Maximum gap near the Fermi level and maximum atomic spin moment of point defects in crystals that contain aluminium

Using VASP with RPBE, we computed the maximum gap near the Fermi level and maximum atomic spin moment of 10 point defects in crystals that contain aluminium. The results are listed in the table. The crystal structures used here had been relaxed beforehand with PBEsol.

| crystal | crystal structure | defect | max. gap near the Fermi level (eV) | max. spin moment of an atom (μB) |
|---|---|---|---|---|
| Na3AlP2 | Ibam | Si-doped, cell of 24 atoms | 0.99 | 0.18 |
| Al3NO3 | R-3m | N interstitial, cell of 29 atoms | 1.14 | 0.45 |
| ScAlO3 | R3 | Mn-doped, cell of 40 atoms | 1.33 | 3.57 |
| Al2SeS | – | 4.17% Cd, sheet | 1.44 | 0.09 |
| AlB3N4 | Amm2 | N vacancy (next to 4 B), cell of 47 atoms | 1.87 | 0.23 |
| YScAl4N6 | Cm | Al vacancy (site 2 of 2), cell of 35 atoms | 2.13 | 0.45 |
| AlGaO3 | Cm | Ga vacancy (6-fold site), cell of 29 atoms | 3.36 | 0.43 |
| Al3InO6 | R3 | In vacancy, cell of 39 atoms | 3.77 | 0.42 |
| NaAlSi2O6 | C2/c | Al vacancy, cell of 39 atoms | 5.30 | 0.45 |
| LiAlO2 | R-3m | Al vacancy, cell of 63 atoms | 6.30 | 0.30 |

No clear relation between maximum atomic spin moment and maximum gap near the Fermi level could be seen in this table. The largest maximum gap near the Fermi level in the table was found for the Al vacancy in LiAlO2, at 6.30 eV, while the smallest maximum gap near the Fermi level was that of Si-doped Na3AlP2, at 0.99 eV. For the 6 crystals that contain oxygen, the mean maximum gap near the Fermi level came to 3.53 eV, compared with 1.61 eV for all the others.